For 8 gallium-doped crystals that contain silicon, substitution energy and change in volume per atom were calculated with r2SCAN, using the unnamed plane-wave code.

```
crystal,crystal structure,defect,substitution energy (eV),change in volume (%)
TiPt3Si4,Pm,"Ga-doped, cell of 32 atoms",-0.08,0.52
TiNb2MoSi8,C222,"Ga-doped, cell of 24 atoms",0.19,0.69
Ni3Pd2Pt3Si4,Pm,"Ga-doped, cell of 24 atoms",0.37,0.69
Nb5Si3,P6_3/mcm,"Ga-doped, cell of 32 atoms",0.73,0.49
Zr5Si3,P6_3/mcm,"Ga-doped, cell of 32 atoms",0.64,0.45
Hf3Si2,P4/mbm,"Ga-doped, cell of 30 atoms",0.75,0.38
SnSiO4,Cmmm,"Ga-doped, cell of 24 atoms",0.78,-2.05
MoSi2,P6_222,"Ga-doped, cell of 27 atoms",0.21,0.72
```

The change in volume per atom is largest for Ga-doped MoSi2, at 0.72 %, and smallest for Ga-doped SnSiO4, at -2.05 %. Where the change in volume per atom is larger, the substitution energy is usually lower. Ga-doped MoSi2 does not fit this trend. Its change in volume per atom is larger than that of Ga-doped TiPt3Si4 (0.72 % against 0.52 %), yet its substitution energy is higher (0.21 eV against -0.08 eV). Defect energies are for neutral defects, with atoms exchanged with the pure elements.